This record gives calculated outward shift of the neighbours, defect formation energy and gap between filled and empty levels for 8 point defects in crystals that contain carbon. The calculations were run in the unnamed plane-wave code with PBEsol.

| crystal | crystal structure | defect | mean outward shift of neighbours (Å) | defect formation energy (eV) | gap between filled and empty levels (eV) |
|---|---|---|---|---|---|
| Ag2CO3 | P2_1/m | Ag vacancy, cell of 35 atoms | 0.019 | -0.032 | 0.00 |
| Si14SnC | P-42m | Si vacancy (site 5 of 5), cell of 31 atoms | -0.332 | 1.649 | 0.00 |
| NiCN2 | Cmcm | Ni vacancy, cell of 31 atoms | 0.149 | 0.949 | 0.00 |
| In2CS | P3m1 | S vacancy, cell of 35 atoms | -0.150 | 2.394 | 0.05 |
| Si4SnC5 | R3m | C-on-Si antisite (site 4 of 4), cell of 30 atoms | -0.233 | 4.069 | 0.25 |
| BC2N | P222_1 | N vacancy, −0.8% biaxial strain in the (010) plane, cell of 63 atoms | 0.067 | 4.944 | 0.25 |
| SiC | P6_3mc | Si vacancy (site 2 of 2), cell of 31 atoms | 0.263 | 6.668 | 0.39 |
| CaCO3 | R-3c | O vacancy, cell of 39 atoms | -0.285 | 4.990 | 3.22 |

A larger gap between filled and empty levels mostly went together with a higher defect formation energy. The trend did not hold for the O vacancy in CaCO3 compared with the Si vacancy in SiC. Although the O vacancy in CaCO3 had the larger gap between filled and empty levels (3.22 eV versus 0.39 eV), its defect formation energy (4.990 eV) was lower than that of the Si vacancy in SiC (6.668 eV). The Si vacancy in SiC came out with the highest defect formation energy, 6.668 eV. At the other end, the Ag vacancy in Ag2CO3 gave -0.032 eV.